For 7 crystals that contain iridium, we report the densities of states near the Fermi level as obtained from calculations with RPBE, run in SIESTA. The calculations start from crystal structures that had previously been relaxed with LDA. The column with the mean atomic mass is taken from the formula of each crystal rather than from the calculations.

```
crystal              mean atomic mass (u)  DOS within 0.2 eV of the Fermi level (states/eV per atom)
NiIrGe2 (Pmc2_1)                       99                                                       0.30
Cr3Co3Ir2 (P-6m2)                      90                                                       1.01
NiIr2Si6 (Immm)                        68                                                       0.25
VIrO4 (Cmmm)                           51                                                       0.50
Mn3Cr3Ir2 (P-6m2)                      88                                                       1.19
Cr3Fe3Ir2 (P-6m2)                      88                                                       1.00
Ti3Ir3Si2Ge (P-62m)                    94                                                       0.66
```

The density of states near the Fermi level is highest for Mn3Cr3Ir2, with 1.19 states/eV per atom, and lowest for NiIr2Si6, with 0.25 states/eV per atom. No clear trend connects the mean atomic mass with the density of states near the Fermi level here. The mean density of states near the Fermi level is 1.07 states/eV per atom among the 3 crystals that contain chromium and 0.43 states/eV per atom among the rest.